The table lists the maximum atomic spin moment, defect formation energy and maximum gap near the Fermi level of 15 aluminium vacancies, calculated with PBEsol in Quantum ESPRESSO 7.5.

```
crystal     crystal structure                                      defect  max. spin moment of an atom (μB)  defect formation energy (eV)  max. gap near the Fermi level (eV)
Al4SiO8                  C2/m  Al vacancy (4-fold site), cell of 25 atoms                              0.54                         12.03                                4.52
Al2Ga2InN5                 Cm  Al vacancy (site 2 of 2), cell of 29 atoms                              0.50                          9.20                                1.04
ScAl3O6                    Cm  Al vacancy (site 2 of 3), cell of 29 atoms                              0.50                         11.45                                4.02
Al2Ga3InN6                 Cm  Al vacancy (site 2 of 2), cell of 35 atoms                              0.47                          9.28                                1.13
Al4GaInN6                  Cm  Al vacancy (site 2 of 4), cell of 35 atoms                              0.45                          9.26                                1.72
GaAlN2                 Pmc2_1                Al vacancy, cell of 31 atoms                              0.45                          9.42                                2.30
AlN               zinc blende                Al vacancy, cell of 31 atoms                              0.44                          6.48                                2.41
AlInCdO4                 Imma                Al vacancy, cell of 27 atoms                              0.43                         11.60                                0.91
LiAl5O8                  Pmna  Al vacancy (site 3 of 3), cell of 27 atoms                              0.42                         12.34                                4.34
AlGaF6                 P4/mmm                Al vacancy, cell of 31 atoms                              0.40                         17.74                                5.13
MgZnAl4O8               F-43m                Al vacancy, cell of 27 atoms                              0.40                         11.99                                3.77
Li2AlGaO4                C2/m                Al vacancy, cell of 31 atoms                              0.36                         11.80                                4.57
LaYAl2O6                 Imm2                Al vacancy, cell of 39 atoms                              0.30                         12.28                                4.04
Ba2TaAlO6              P4/mmm                Al vacancy, cell of 39 atoms                              0.28                         10.48                                1.11
ScAlB2N4                   Pm                Al vacancy, cell of 31 atoms                              0.20                          6.26                                1.55
```

No crystal in the table exceeds the defect formation energy of the Al vacancy in AlGaF6, 17.74 eV, and none falls below that of the Al vacancy in ScAlB2N4, 6.26 eV. A larger maximum gap near the Fermi level tends to come with a higher defect formation energy. Compare the Al vacancy in AlN and the Al vacancy in AlInCdO4. With 2.41 eV, the maximum gap near the Fermi level of the Al vacancy in AlN is larger than the 0.91 eV of the Al vacancy in AlInCdO4, yet its defect formation energy, 6.48 eV, is lower than 11.60 eV. Averaged over the 6 crystals that contain nitrogen, the defect formation energy is 8.32 eV. For the remaining crystals it is 12.41 eV. The energies refer to neutral defects and to atoms taken from or returned to the pure elements.